### Calculated elastic constant C12, elastic constant C13, Poisson's ratio and formation energy across crystals of space group P-6m2

This table gives the elastic constant C12, elastic constant C13, Poisson's ratio and formation energy of 6 crystals of space group P-6m2. Every value was computed with SevenNet-l3i5+D3(BJ) using SevenNet 0.13.0.

```json
[
  {"crystal": "YAlN2", "C12 (GPa)": 163, "C13 (GPa)": 98, "Poisson's ratio": 0.3617, "formation energy (eV/atom)": -1.139},
  {"crystal": "In2SeS", "C12 (GPa)": 35, "C13 (GPa)": 16, "Poisson's ratio": 0.3335, "formation energy (eV/atom)": -0.544},
  {"crystal": "GaInS2", "C12 (GPa)": 33, "C13 (GPa)": 16, "Poisson's ratio": 0.3381, "formation energy (eV/atom)": -0.642},
  {"crystal": "ScBe2N2Cl", "C12 (GPa)": 120, "C13 (GPa)": 77, "Poisson's ratio": 0.3050, "formation energy (eV/atom)": -1.263},
  {"crystal": "GaInTe2", "C12 (GPa)": 26, "C13 (GPa)": 15, "Poisson's ratio": 0.3249, "formation energy (eV/atom)": -0.287},
  {"crystal": "GaInSe2", "C12 (GPa)": 32, "C13 (GPa)": 14, "Poisson's ratio": 0.3289, "formation energy (eV/atom)": -0.505}
]
```

Formation energy and elastic constant C12 tend to move in opposite directions here: where the formation energy is higher, the elastic constant C12 is usually lower. Consider YAlN2 and ScBe2N2Cl. Although the formation energy of YAlN2 is higher (-1.139 eV/atom against -1.263 eV/atom), its elastic constant C12 is higher: 163 GPa against 120 GPa.

For GaInS2 -0.642 eV/atom, GaInSe2 -0.505 eV/atom, GaInTe2 -0.287 eV/atom, where one element moves down its group, the formation energy goes up at every step. Splitting the table, the 3 crystals that contain gallium average -0.478 eV/atom in formation energy, while the others average -0.982 eV/atom. At -0.287 eV/atom, the formation energy of GaInTe2 is the highest listed. ScBe2N2Cl sits at the other end with -1.263 eV/atom.